# Crystals of space group P312: mean nearest-neighbour distance, Young's modulus and bulk modulus

The mean nearest-neighbour distance, Young's modulus and bulk modulus in this table come from MACE-MPA-0 calculations in MACE 0.3.16 and cover 14 crystals of space group P312.

| crystal | mean nearest-neighbour distance (Å) | Young's modulus (GPa) | bulk modulus (GPa) |
|---|---|---|---|
| MnAsPO6 | 1.805 | 187.5 | 144 |
| LuTiSO6 | 1.818 | 189.8 | 155 |
| AlGaCu2O4 | 1.899 | 165.1 | 149 |
| ScGaCu2O4 | 1.912 | 126.5 | 131 |
| TaPbAsO6 | 1.973 | 108.7 | 91 |
| LuTiSeO6 | 1.981 | 158.6 | 142 |
| BaBiAsO6 | 2.007 | 87.7 | 81 |
| LuTiTeO6 | 2.027 | 169.6 | 149 |
| SrBiSbO6 | 2.100 | 99.1 | 77 |
| Ta6CN2 | 2.169 | 292.8 | 295 |
| Ta6C2N | 2.176 | 291.3 | 284 |
| Co2Cu3AuSn6 | 2.597 | 85.2 | 82 |
| Al10WMo | 2.734 | 201.6 | 146 |
| TiAl10W | 2.745 | 172.2 | 129 |

Mean nearest-neighbour distance ranges from 1.805 Å for MnAsPO6 up to 2.745 Å for TiAl10W. Knowing the bulk modulus of a crystal here tells you little about its mean nearest-neighbour distance.